Distance to the site's neighbours and change in volume per atom calculated for point defects in crystals that contain indium

Listed below are 11 point defects in crystals that contain indium together with their distance to the site's neighbours and change in volume per atom. Each value comes from a calculation with PET-OMat-S in UPET 0.3.1.

```
crystal     crystal structure                                               defect  mean distance to neighbours (Å)  change in volume (%)
GaInAsP                    Cm                                               25% Pb                           2.7606                 5.196
Ga2InAs3                   Cm  12.5% Sn, +0.8% biaxial strain in the (10-10) plane                           2.6669                 1.705
InN                  wurtzite                                               25% Cd                           2.2424                 1.405
Ga3In5Ir4               P-43m                           Cd-doped, cell of 24 atoms                           2.8082                 1.170
Al3Ga2InN6                 Cm                           Eu-doped, cell of 48 atoms                           2.2699                 1.126
GaInSbP                  P3m1       25% Si, +2% biaxial strain in the (0001) plane                           2.5648                 0.904
In2Ge2O7                 C2/m                                              7.14% N                           1.8153                 0.445
ScInO3                    R3c                           Zn-doped, cell of 40 atoms                           2.2178                −0.603
In2S3                    R-3c                           Fe-doped, cell of 40 atoms                           2.5394                −1.198
InAg3O2                  R-3m                           Mg-doped, cell of 24 atoms                           1.9022                −1.393
Sc5InN6                 P-3m1                           Mn-doped, cell of 36 atoms                           2.1755                −1.629
```

The largest change in volume per atom in the table belongs to GaInAsP with 25% Pb (5.196 %), and the smallest belongs to Mn-doped Sc5InN6 (−1.629 %). In most cases, a larger distance to the site's neighbours goes together with a larger change in volume per atom. Comparing GaInSbP with 25% Si with InN with 25% Cd shows an exception. The distance to the site's neighbours of GaInSbP with 25% Si is larger (2.5648 Å against 2.2424 Å), while its change in volume per atom is smaller (0.904 % against 1.405 %). The same departure from the tendency is seen for Cd-doped Ga3In5Ir4 relative to Ga2InAs3 with 12.5% Sn. Cd-doped Ga3In5Ir4 has a larger distance to the site's neighbours, 2.8082 Å as opposed to 2.6669 Å. Its change in volume per atom is nevertheless smaller, at 1.170 % compared with 1.705 % for Ga2InAs3 with 12.5% Sn. Averaged over the 5 crystals that contain gallium, the change in volume per atom is 2.020 %, compared with −0.495 % for the rest.